This table holds calculated values for 9 crystals of four elements. It gives their band gap and density. r2SCAN in VASP was used. The mean atomic mass is not a calculated result. It follows from the formula.

| crystal | band gap (eV) | mean atomic mass (u) | density (g/cm³) |
|---|---|---|---|
| CaCd3C4O12 (P-1) | 3.720 | 30.9 | 4.25 |
| MgBeCd2Te4 (P3m1) | 1.736 | 96.1 | 5.03 |
| PdPtAsI (P3m1) | 0.000 | 125.8 | 9.81 |
| GaInSbN (Pmc2_1) | 0.000 | 80.1 | 6.25 |
| HfTi2VS8 (P2/m) | 0.000 | 48.5 | 4.16 |
| NiIr3Si3Ge (Pm) | 0.000 | 99.0 | 11.63 |
| ZnCdSeS (Pmm2) | 1.458 | 72.2 | 5.01 |
| Mg4HfTiSe8 (P222_1) | 0.992 | 68.2 | 4.70 |
| Rb2LiInCl6 (R-3m) | 4.018 | 50.5 | 3.15 |

The density is highest for NiIr3Si3Ge (11.63 g/cm³) and lowest for Rb2LiInCl6 (3.15 g/cm³). The mean atomic mass and the density tend to rise together. A higher mean atomic mass mostly goes with a higher density. Compare Rb2LiInCl6 and CaCd3C4O12. Rb2LiInCl6 has a higher mean atomic mass, 50.5 u against 30.9 u. Yet its density is lower, 3.15 g/cm³ against 4.25 g/cm³. The atoms of Rb2LiInCl6 are heavier than those of CaCd3C4O12. They also take more room, with 26.640 Å³ per atom against 12.069 Å³. That makes Rb2LiInCl6 the less dense of the two.